Using the unnamed code with r2SCAN, we calculated the transverse speed of sound, effective hole mass, effective electron mass and elastic constant C11 of 10 crystals that contain gallium. Here are the numbers.

<table>
<tr><th>crystal</th><th>structure</th><th>transverse speed of sound (km/s)</th><th>hole mass (mₑ)</th><th>electron mass (mₑ)</th><th>C11 (GPa)</th></tr>
<tr><td>MnGaInTe4</td><td>I-4</td><td>1.7</td><td>0.26</td><td>0.677</td><td>42.07</td></tr>
<tr><td>MgGa2Te4</td><td>I-4</td><td>1.9</td><td>0.34</td><td>0.431</td><td>43.39</td></tr>
<tr><td>MgGa2Se4</td><td>I-4</td><td>2.2</td><td>0.94</td><td>0.211</td><td>55.22</td></tr>
<tr><td>ZnAlGaSe4</td><td>I-4</td><td>2.4</td><td>0.40</td><td>0.196</td><td>65.12</td></tr>
<tr><td>MgGaInS4</td><td>R3m</td><td>2.2</td><td>1.20</td><td>0.220</td><td>97.64</td></tr>
<tr><td>Ga4SbAs2P</td><td>P-42m</td><td>3.0</td><td>0.11</td><td>0.057</td><td>112.80</td></tr>
<tr><td>AlGa2AsP2</td><td>P3m1</td><td>3.6</td><td>0.22</td><td>0.371</td><td>162.92</td></tr>
<tr><td>YGa2InO6</td><td>P-3m1</td><td>3.6</td><td>2.03</td><td>0.318</td><td>275.03</td></tr>
<tr><td>AlGaInN3</td><td>P6_3mc</td><td>4.0</td><td>0.53</td><td>0.172</td><td>298.84</td></tr>
<tr><td>Y2Sc5GaN8</td><td>P4/mmm</td><td>5.3</td><td>0.37</td><td>0.267</td><td>356.83</td></tr>
</table>

The transverse speed of sound and the elastic constant C11 mostly move together here. A crystal with a higher transverse speed of sound usually also has a higher elastic constant C11. For ZnAlGaSe4 against MgGaInS4 it works the other way: the higher transverse speed of sound belongs to ZnAlGaSe4 (2.4 km/s against 2.2 km/s), but the elastic constant C11 of ZnAlGaSe4 is lower (65.12 GPa against 97.64 GPa). The transverse speed of sound is highest for Y2Sc5GaN8 (5.3 km/s) and lowest for MnGaInTe4 (1.7 km/s).